This table holds calculated values of the work function, net spin moment per atom and density of states near the Fermi level for 10 films that contain chromium. All calculations used PBEsol and were run in VASP.

```
crystal          crystal structure                     film  work function (eV)  net moment per atom (μB)  DOS within 0.2 eV of the Fermi level (states/eV per atom)
Cr2Te3(11-20)                  R-3                   13.5 Å                4.96                     1.203                                                      0.450
CrPtSbAs(10-10)                  –   7 Å, As at the surface                4.89                     0.807                                                      0.512
CrCdTe2(010)                   R3m                    8.9 Å                4.67                     0.963                                                      0.307
Cr6Co(111)                       –  11 Å, Co at the surface                4.57                     0.186                                                      0.888
Cr2SbTe(11-20)               P-6m2                    4.0 Å                4.56                     1.585                                                      0.591
CrFeTe2(11-20)               P-3m1                    4.0 Å                4.34                     1.227                                                      1.318
CrPtBiSb(10-10)                  –   7 Å, Bi at the surface                4.33                     0.809                                                      0.533
Mn2CrMoAs4(010)                  –  12 Å, Mo at the surface                3.63                     0.664                                                      0.781
Hf2CrCN2(11-20)               P3m1                    7.9 Å                3.51                     0.205                                                      0.333
HfTaCrN3(010)                 Imm2                    8.7 Å                3.08                     0.284                                                      0.293
```

No clear tendency links the net spin moment per atom to the density of states near the Fermi level in this table. Cr2Te3(11-20) and CrFeTe2(11-20) have nearly the same net spin moment per atom (1.203 μB and 1.227 μB), but clearly different density of states near the Fermi level: 0.450 states/eV per atom against 1.318 states/eV per atom. Of all entries, CrFeTe2(11-20) has the highest density of states near the Fermi level (1.318 states/eV per atom), while HfTaCrN3(010) has the lowest (0.293 states/eV per atom).